# Calculated lattice parameter c, density and mean nearest-neighbour distance of crystals with the wurtzite structure

The table lists the lattice parameter c, density and mean nearest-neighbour distance of 6 crystals with the wurtzite structure, as calculated with PBE+D3 in CP2K 2026.2.

| crystal | c (Å) | density (g/cm³) | mean nearest-neighbour distance (Å) |
|---|---|---|---|
| InSb | 7.6564 | 5.47 | 2.8543 |
| LuS | 7.6258 | 6.72 | 2.5680 |
| LiBr | 6.5939 | 2.98 | 2.5041 |
| LiCl | 6.1684 | 1.75 | 2.3525 |
| AlN | 4.9911 | 3.25 | 1.8915 |
| LiF | 4.7873 | 2.15 | 1.8666 |

With 6.72 g/cm³, the density of LuS is the highest in the table. That of LiCl, 1.75 g/cm³, is the lowest. A larger lattice parameter c is in general accompanied by a higher density. One departure is seen for InSb, whose lattice parameter c of 7.6564 Å is larger than the 7.6258 Å of LuS, while its density of 5.47 g/cm³ is lower than the 6.72 g/cm³ of LuS.